PBE calculations in GPAW supply the minimum direct gap, effective hole mass and density for the 6 crystals that contain cerium of this table.

```
crystal               minimum direct gap (eV)  hole mass (mₑ)  density (g/cm³)
CeAg2As2 (P-3m1)                          0.5           0.888              7.5
CeTeO (half-Heusler)                      0.7           1.275              6.2
CeSeO (half-Heusler)                      1.0           1.246              6.2
CeSO (half-Heusler)                       1.2           1.257              5.5
SrCeO3 (P3m1)                             1.9           3.159              5.8
Li8CeO6 (R-3)                             2.5           2.221              3.2
```

The effective hole mass ranges from 0.888 mₑ for CeAg2As2 to 3.159 mₑ for SrCeO3. The minimum direct gap and the effective hole mass mostly rise together across the table. Compared with CeTeO, CeSeO has the larger minimum direct gap (1.0 eV against 0.7 eV) and still the smaller effective hole mass (1.246 mₑ against 1.275 mₑ). With one element replaced by the next in its group, the effective hole mass goes up at some steps and down at others: CeSO 1.257 mₑ, CeSeO 1.246 mₑ, CeTeO 1.275 mₑ.